**Crystals that contain germanium: formation energy, volume per atom and density**

Each row of the table belongs to one of 6 crystals that contain germanium and gives formation energy, volume per atom and density, calculated with rev-vdW-DF2 in CP2K 2026.2.

```
crystal,formation energy (eV/atom),volume per atom (Å³),density (g/cm³)
Si8GeSn (R3m),0.09,22.07,3.13
Ge2SnSb2S6 (R3m),-0.36,23.81,4.44
HfSi4Ge2C3 (R3m),0.05,14.75,5.31
In3GeSbSe7 (P3m1),-0.41,26.09,5.79
GeSn2N4 (R3m),0.19,12.81,6.78
HfTaGe2 (P4/mmm),-0.24,19.04,11.00
```

Of the crystals in the table, In3GeSbSe7 has the largest volume per atom, 26.09 Å³, and GeSn2N4 the smallest volume per atom, 12.81 Å³. A tendency is clear: where the formation energy is higher, the volume per atom is mostly smaller. Against the trend, the volume per atom of Si8GeSn (22.07 Å³) is larger than that of HfSi4Ge2C3 (14.75 Å³), even though the formation energy of Si8GeSn is higher, 0.09 eV/atom against 0.05 eV/atom.